For 6 crystals that contain indium, the elastic constant C44 and formation energy listed here come from calculations with HSE06, carried out in VASP. These calculations say nothing about whether each crystal can be made in practice, and a few of them have so far existed only on paper.

| crystal | structure | C44 (GPa) | formation energy (eV/atom) |
|---|---|---|---|
| In2CdSiAs4 | I-42m | 44.05 | -0.287 |
| InCdPS | R3m | 23.19 | -0.525 |
| MgZrInIr | F-43m | 102.04 | -0.644 |
| Mg2InAgSe4 | I-42m | 23.17 | -0.986 |
| Ca2InAgSe4 | I-42m | 8.24 | -1.228 |
| ScInS2 | R-3m | 22.30 | -1.441 |

In most cases, the crystals with the higher elastic constant C44 are also the ones with the higher formation energy. The trend does not always hold. MgZrInIr has a higher elastic constant C44 than In2CdSiAs4 (102.04 GPa against 44.05 GPa), yet its formation energy is lower: -0.644 eV/atom compared with -0.287 eV/atom.